### Poisson's ratios of crystals that contain antimony

We look at the Poisson's ratios of 18 crystals that contain antimony. The numbers are calculated, not measured. The method is MACE-MPA-0, and the program is MACE 0.3.16. The mean atomic mass follows from the formula, not from the calculations.

| crystal | structure | Poisson's ratio | mean atomic mass (u) |
|---|---|---|---|
| Al6Sb5As | Cm | 0.2969 | 70 |
| PbSbAsO6 | P312 | 0.2945 | 56 |
| PbSb2O6 | R-3m | 0.2523 | 61 |
| B12SbP | R3m | 0.2572 | 20 |
| Ca2AlSbO6 | Fm-3m | 0.2486 | 32 |
| TaSbO4 | Cmmm | 0.3450 | 61 |
| Al2GaSb2As | Cm | 0.2861 | 74 |
| AlGaIn2Sb4 | Pmm2 | 0.3030 | 102 |
| AlNi2Sb | P4mm | 0.4334 | 67 |
| TiSbTe2Se2 | Pm | 0.2698 | 97 |
| InBSbAs | Pmm2 | 0.3954 | 81 |
| Al2SbAs | P3m1 | 0.3043 | 63 |
| Ba10Al10InSb | Pmm2 | 0.2498 | 85 |
| Zr6ZnSb2 | P-62m | 0.2878 | 95 |
| Al3InSbAs3 | Cm | 0.3060 | 68 |
| Li4Cu2GeSb | P-4m2 | 0.2240 | 44 |
| EuPdSb | P6_3/mmc | 0.3432 | 127 |
| Y2BiSb | P4/mmm | 0.2506 | 127 |

The highest Poisson's ratio in the table is that of AlNi2Sb. The lowest is that of Li4Cu2GeSb. The Poisson's ratio does not follow the mean atomic mass in any clear way. Neither rises nor falls with the other. The mean atomic mass of AlNi2Sb is 67 u, and that of Al3InSbAs3 is 68 u. These are close. The Poisson's ratio is not: 0.4334 for AlNi2Sb, 0.3060 for Al3InSbAs3.